### Table of crystals of space group P-3m1 with their densities of states near the Fermi level

The table lists the densities of states near the Fermi level of 9 crystals of space group P-3m1, calculated with PBEsol in CP2K. We use crystal structures that r2SCAN relaxed beforehand. The formula alone fixes the mean atomic mass, so this column does not depend on the calculations.

```
crystal    DOS within 0.2 eV of the Fermi level (states/eV per atom)  mean atomic mass (u)
K2IrF6                                                         0.795                    43
Cu3AuSn4                                                       0.326                   108
MnFe3Co2                                                       0.729                    57
GeSn                                                           0.051                    96
PdIr5                                                          1.019                   178
SrCaCu2P2                                                      0.147                    53
NbMo2                                                          0.545                    95
AgPtBi2                                                        0.356                   180
PtGe                                                           0.370                   134
```

Of all entries, PdIr5 has the highest density of states near the Fermi level, at 1.019 states/eV per atom, and GeSn the lowest density of states near the Fermi level, at 0.051 states/eV per atom. In this table, the mean atomic mass and the density of states near the Fermi level show no clear relation. GeSn and NbMo2 have nearly the same mean atomic mass (96 u and 95 u) but clearly different densities of states near the Fermi level (0.051 states/eV per atom and 0.545 states/eV per atom).